## Crystals of space group Pm that contain oxygen: maximum zone-centre phonon frequency without LO shift, volume per atom, lattice parameter b and effective electron mass

This table lists the maximum zone-centre phonon frequency without LO shift, volume per atom, lattice parameter b and effective electron mass of 9 crystals of space group Pm that contain oxygen. The values were calculated with PBEsol in VASP 6.6.1.

| crystal | max. phonon at Γ, no LO shift (cm⁻¹) | volume per atom (Å³) | b (Å) | electron mass (mₑ) |
|---|---|---|---|---|
| CsLiH2O2 | 3754.0 | 15.140 | 3.70 | 0.505 |
| CsNaH2O2 | 3729.8 | 17.971 | 4.12 | 0.485 |
| RbNaH2O2 | 3716.9 | 15.685 | 4.01 | 0.491 |
| KNaH2O2 | 3693.2 | 13.157 | 3.83 | 0.483 |
| MgBe3O4 | 898.5 | 8.054 | 2.83 | 0.494 |
| TaSbO5 | 884.4 | 13.784 | 3.83 | 0.470 |
| ZrSnPb2O6 | 712.8 | 14.147 | 4.11 | 0.447 |
| MgZnCd2O4 | 552.4 | 13.778 | 3.41 | 0.136 |
| MgZn3O4 | 546.3 | 11.857 | 3.26 | 0.192 |

The highest maximum zone-centre phonon frequency without LO shift in the table belongs to CsLiH2O2 (3754.0 cm⁻¹). The lowest maximum zone-centre phonon frequency without LO shift belongs to MgZn3O4 (546.3 cm⁻¹). Crystals with a higher maximum zone-centre phonon frequency without LO shift tend to have a larger effective electron mass as well. This is a general trend and not a strict rule. Comparing CsNaH2O2 and MgBe3O4 shows an exception. The maximum zone-centre phonon frequency without LO shift is higher for CsNaH2O2 (3729.8 cm⁻¹) than for MgBe3O4 (898.5 cm⁻¹). The effective electron mass, however, is smaller for CsNaH2O2 (0.485 mₑ) than for MgBe3O4 (0.494 mₑ).